Substitution energy and density of states near the Fermi level of iron-doped crystals

The table below lists the substitution energy and density of states near the Fermi level of 8 iron-doped crystals, as calculated with PBE in GPAW.

```
crystal     crystal structure                      defect  substitution energy (eV)  DOS within 0.4 eV of the Fermi level (states/eV per atom)
Al6Cu2Ru                P-3m1  Fe-doped, cell of 36 atoms                     0.824                                                      0.425
Cu2Sb                  P4/nmm  Fe-doped, cell of 24 atoms                     0.290                                                      0.379
YGa5Co                 P4/mmm  Fe-doped, cell of 28 atoms                     0.358                                                      0.361
Co3NiSi8                 Fmmm  Fe-doped, cell of 24 atoms                     0.559                                                      0.335
MnB2                   P6/mmm  Fe-doped, cell of 24 atoms                     0.690                                                      0.297
CoNiSi4                P4/mmm  Fe-doped, cell of 24 atoms                     0.299                                                      0.284
MgB2                   P6/mmm  Fe-doped, cell of 24 atoms                     0.238                                                      0.266
Co2Ni3Si10               Immm  Fe-doped, cell of 30 atoms                    -0.076                                                      0.235
```

The density of states near the Fermi level ranges from 0.235 states/eV per atom for Fe-doped Co2Ni3Si10 to 0.425 states/eV per atom for Fe-doped Al6Cu2Ru. As a rule, those crystals whose substitution energy is higher also have a density of states near the Fermi level that is higher. Not every pair follows the trend. Fe-doped MnB2, whose substitution energy is higher than that of Fe-doped Cu2Sb (0.690 eV versus 0.290 eV), has a density of states near the Fermi level of 0.297 states/eV per atom, which is lower than the 0.379 states/eV per atom found for Fe-doped Cu2Sb. For the 3 crystals that contain silicon, the density of states near the Fermi level averages 0.285 states/eV per atom. The other crystals have a mean value of 0.346 states/eV per atom.

Only neutral defects are treated, and the energies assume that atoms are exchanged with the pure elements.